### Table of maximum gap near the Fermi level, defect formation energy and maximum shift of a host atom for point defects in crystals that contain silicon

The table lists the maximum gap near the Fermi level, defect formation energy and maximum shift of a host atom of 14 point defects in crystals that contain silicon, calculated with PBEsol in GPAW.

| crystal | crystal structure | defect | max. gap near the Fermi level (eV) | defect formation energy (eV) | max. shift of a host atom (Å) |
|---|---|---|---|---|---|
| SiGe3N4O2 | P1 | Si-on-Ge antisite (site 1 of 3), cell of 30 atoms | 3.182 | -2.62 | 0.19 |
| SiGe | zinc blende | Si-on-Ge antisite, cell of 32 atoms | 0.489 | -0.09 | 0.04 |
| Si3Ge7 | R3m | Ge-on-Si antisite (site 3 of 3), cell of 30 atoms | 0.341 | -0.08 | 0.04 |
| SiGe4Sn | C2 | Li interstitial, cell of 25 atoms | 0.215 | 0.08 | 0.23 |
| ZrPtSi | half-Heusler | Li interstitial, cell of 25 atoms | 1.342 | 0.58 | 0.07 |
| SiSnC2 | P3m1 | H interstitial, cell of 33 atoms | 1.016 | 2.01 | 0.20 |
| SiC | zinc blende | H interstitial, cell of 55 atoms | 1.207 | 2.29 | 0.13 |
| HfSi4GeN8 | I-4 | Ge-on-Si antisite, cell of 28 atoms | 2.255 | 2.29 | 0.22 |
| Si5Ge | Imm2 | Si interstitial, cell of 31 atoms | 0.413 | 3.30 | 0.17 |
| Na2Si2Se5 | Cmcm | Si vacancy (site 2 of 2), cell of 35 atoms | 0.473 | 3.63 | 1.46 |
| Si3GeO8 | Pmmm | O interstitial, cell of 37 atoms | 3.669 | 4.29 | 0.70 |
| TiSi3C4 | Pmm2 | Ti vacancy, cell of 31 atoms | 0.512 | 6.42 | 0.88 |
| Si3SnC4 | P-43m | Si vacancy, cell of 31 atoms | 1.236 | 7.58 | 0.26 |
| SiSn3C4 | P-43m | Si vacancy, cell of 31 atoms | 1.009 | 8.34 | 0.40 |

Crystals with a larger maximum shift of a host atom mostly had a higher defect formation energy as well. This did not hold for the Li interstitial in SiGe4Sn and the Si interstitial in Si5Ge. The Li interstitial in SiGe4Sn had a larger maximum shift of a host atom (0.23 Å, against 0.17 Å for the Si interstitial in Si5Ge), and yet its defect formation energy was lower: 0.08 eV against 3.30 eV. At the top of the range in defect formation energy stood the Si vacancy in SiSn3C4 with 8.34 eV, and at the bottom the Si-on-Ge antisite in SiGe3N4O2 with -2.62 eV. Energies were computed for neutral defects, with the pure elements as the reference for exchanged atoms.